## Table: mean nearest-neighbour distance and net spin moment per atom of films that contain chromium

The table lists the mean nearest-neighbour distance and net spin moment per atom of 13 films that contain chromium, calculated with PBE in VASP.

```
crystal             crystal structure                     film  mean nearest-neighbour distance (Å)  net moment per atom (μB)
Cr2CN(0001)                     P-3m1                    8.1 Å                               1.9037                      0.00
Li2CrO3(001)                     C2/c                    7.0 Å                               1.8136                      0.33
TaCrO4(100)                      Cmmm                    9.8 Å                               1.9255                      0.50
VCrO4(110)                     I4_1md                    6.8 Å                               1.8107                      0.50
NbCrO4(110)                    I4_1md                    9.4 Å                               1.9001                      0.50
CrW2Sn6(0001)                       –    7 Å, W at the surface                               2.8225                      0.51
VCrNi4(010)                         –   7 Å, Cr at the surface                               2.4643                      0.52
NaCrSe2(11-20)                   R-3m                    5.7 Å                               2.5903                      0.75
CrAuS2(11-20)                    R-3m                    3.6 Å                               2.2896                      0.75
Cr3Ge3Te4S2(10-10)                  –   11 Å, S at the surface                               2.6094                      1.00
CrSb(10-10)                         –  10 Å, Sb at the surface                               2.7271                      1.48
CrTe(10-10)                 NiAs type                   10.7 Å                               2.8344                      1.98
MnCrTe2(11-20)                  P-3m1                    4.2 Å                               2.7352                      2.03
```

The net spin moment per atom mostly increases along with the mean nearest-neighbour distance, with some exceptions. One exception is Cr2CN(0001) compared with VCrO4(110). Its mean nearest-neighbour distance of 1.9037 Å exceeds the 1.8107 Å of VCrO4(110), while its net spin moment per atom of 0.00 μB is smaller than the 0.50 μB of VCrO4(110). The tendency also fails for CrW2Sn6(0001) relative to Cr3Ge3Te4S2(10-10). The mean nearest-neighbour distance of CrW2Sn6(0001) is larger (2.8225 Å compared with 2.6094 Å), whereas its net spin moment per atom is smaller, with 0.51 μB compared with 1.00 μB. The net spin moment per atom ranges from 0.00 μB for Cr2CN(0001) to 2.03 μB for MnCrTe2(11-20). Of the crystals listed, 3 contain tellurium. Their mean net spin moment per atom is 1.67 μB, while the others average 0.58 μB. Despite a similar mean nearest-neighbour distance of 2.8225 Å for CrW2Sn6(0001) and 2.8344 Å for CrTe(10-10), the two differ in net spin moment per atom: 0.51 μB against 1.98 μB.